Density and lattice parameter a of crystals of space group I4/m that contain molybdenum

This table covers 6 crystals of space group I4/m that contain molybdenum. The columns give density and lattice parameter a, calculated with r2SCAN in the unnamed plane-wave code. Unlike the other values, the mean atomic mass is fixed by the formula.

| crystal | density (g/cm³) | a (Å) | mean atomic mass (u) |
|---|---|---|---|
| Pt4Mo | 19.16 | 6.24 | 175.25 |
| Ni4Mo | 9.70 | 5.67 | 66.14 |
| Cu4Mo | 9.38 | 5.65 | 70.03 |
| TiMoPb2O6 | 8.71 | 5.61 | 65.42 |
| Sr2NiMoO6 | 5.84 | 5.53 | 42.59 |
| MoTeO6 | 5.11 | 5.24 | 39.94 |

Pt4Mo has the largest lattice parameter a in the table, 6.24 Å. The smallest lattice parameter a belongs to MoTeO6, with 5.24 Å. Sorted by lattice parameter a, the crystals stand in the same order as sorted by density. There is no exception. Split the table by whether the crystals contain oxygen. The 3 that do have a mean lattice parameter a of 5.46 Å. The others have a mean of 5.85 Å.